**Calculated band gap, electron affinity and ionisation energy of films with (11-20) faces**

The table below lists the band gap, electron affinity and ionisation energy of 12 films with (11-20) faces, calculated with r2SCAN in the unnamed plane-wave code. All structures used here were relaxed beforehand with LDA.

```
crystal             crystal structure             film  band gap (eV)  electron affinity (eV)  ionisation energy (eV)
MgSiO3(11-20)                     R-3            9.4 Å           4.52                     2.5                   7.001
SiGe3(11-20)                      R3m  7.9 Å, H-capped           1.43                     3.2                   4.627
MgSnTeS(11-20)                    R3m           18.3 Å           0.64                     3.5                   4.186
Hg2AsI(11-20)                     R3m            6.7 Å           1.87                     3.7                   5.577
Ga2AsP(11-20)                     R3m            7.8 Å           1.30                     4.1                   5.366
Ga5AsP2N2(11-20)                  R3m            7.2 Å           1.35                     4.1                   5.427
Al2InBSb4(11-20)                  R3m            8.4 Å           0.74                     4.1                   4.845
In4As3N(11-20)                    R3m            8.1 Å           0.89                     4.4                   5.260
In2S3(11-20)                      R-3            6.5 Å           2.16                     4.4                   6.550
Si3Ge3Sn2C2(11-20)                R3m            3.7 Å           0.30                     4.4                   4.704
MgSnN2(11-20)                     R3m            8.4 Å           0.46                     4.7                   5.124
Zr2SN2(11-20)                P6_3/mmc            5.4 Å           1.73                     4.7                   6.441
```

There is a tendency for the band gap to increase along with the ionisation energy: crystals with a higher ionisation energy mostly have a larger band gap. Not all crystals follow this pattern. The ionisation energy is higher for In4As3N(11-20) (5.260 eV) than for SiGe3(11-20) (4.627 eV), whereas the band gap of In4As3N(11-20) (0.89 eV) is smaller than that of SiGe3(11-20) (1.43 eV).